### Crystals of space group Pm-3m and their Young's modulus, minimum optical phonon frequency and mean nearest-neighbour distance

The Young's modulus, minimum optical phonon frequency and mean nearest-neighbour distance of 13 crystals of space group Pm-3m were computed with SevenNet-0 in SevenNet. The table collects the results.

```
crystal   Young's modulus (GPa)  min. optical phonon at Γ (cm⁻¹)  mean nearest-neighbour distance (Å)
Cr3GaN                      144                               61                                 2.07
V4N                         170                              103                                 2.10
Fe13Sn3                      53                              −46                                 2.48
Na3AuO                       49                               87                                 2.51
Sr3PbF8                      74                               80                                 2.54
Ca3SnO                       77                               92                                 2.62
Mg3ZnSe4                     84                               40                                 2.74
Ca3SnS                       57                               53                                 2.87
In8Ag3Au                     21                               30                                 2.91
Ca3ZnSe4                     65                             −109                                 2.92
Ca3SnSe                      60                               18                                 2.93
ZnSn3Te4                     42                              −85                                 3.12
SrSn3Te4                     48                              −41                                 3.28
```

- The highest minimum optical phonon frequency in the table is that of V4N, 103 cm⁻¹. The lowest is that of Ca3ZnSe4, −109 cm⁻¹.
- The minimum optical phonon frequency tends to be lower in crystals whose mean nearest-neighbour distance is larger.
- Ca3SnS and Fe13Sn3 go against this tendency. The mean nearest-neighbour distance of Ca3SnS is larger (2.87 Å against 2.48 Å), yet its minimum optical phonon frequency is higher (53 cm⁻¹ against −46 cm⁻¹).
- In8Ag3Au and Ca3ZnSe4 have nearly the same mean nearest-neighbour distance, 2.91 Å and 2.92 Å. Their minimum optical phonon frequencies differ clearly, 30 cm⁻¹ against −109 cm⁻¹.
- Replacing one element by the next in its group lowers the minimum optical phonon frequency each time: Ca3SnO 92 cm⁻¹, Ca3SnS 53 cm⁻¹, Ca3SnSe 18 cm⁻¹.

The table lists imaginary frequencies as negative numbers. Where one appears, the structure is unstable as given.